### Results for crystals that contain platinum: formation energy and density

The table lists formation energy and density for 18 crystals that contain platinum, all calculated with PBEsol in VASP.

```
crystal             formation energy (eV/atom)  density (g/cm³)
Ni7PdPtRu3 (Pmmm)                       0.1663           11.782
MnAgPtPb (P-42m)                        0.1324           13.170
Ni3Pt3Pb2 (P-4m2)                      -0.0036           16.090
Cu3AgPt2 (P3m1)                        -0.0639           14.005
AlNi2Cu4Pt (R-3m)                      -0.1336           10.373
PtSb (P6_3/mmc)                        -0.1494           10.836
Pt2Bi3P (P2_1)                         -0.2463           12.771
PdPt3Te3Se5 (R3)                       -0.2775            9.710
Pd2PtBi3 (R-3c)                        -0.2963           12.855
Li3AgPt2H4 (C2)                        -0.3600            8.647
Pt3TeSe4S (Cm)                         -0.3983            9.646
PdPtS2 (I4_122)                        -0.4335            8.278
NiPdPt2Ge4 (Pm)                        -0.4632           11.430
Co2Ni2PtSi10 (R3m)                     -0.5316            5.918
MgZnPt (Imma)                          -0.6274            9.902
Al3NiPtRu (C2/m)                       -0.8016            9.232
ZnPtO2 (R-3m)                          -0.8437           10.760
Ti2Pt2SiGe (R3m)                       -0.9434            9.589
```

A tendency showed between formation energy and density: the two mostly rose together. The comparison of Li3AgPt2H4 with ZnPtO2 ran the other way. With -0.3600 eV/atom against -0.8437 eV/atom, Li3AgPt2H4 had the higher formation energy, yet its density of 8.647 g/cm³ was lower than the 10.760 g/cm³ of ZnPtO2. PdPt3Te3Se5 and NiPdPt2Ge4 were a further exception: PdPt3Te3Se5 had the higher formation energy (-0.2775 eV/atom against -0.4632 eV/atom), yet its density was lower than that of NiPdPt2Ge4 (9.710 g/cm³ against 11.430 g/cm³). Of the crystals listed, Ni3Pt3Pb2 had the highest density, 16.090 g/cm³, and Co2Ni2PtSi10 the lowest density, 5.918 g/cm³.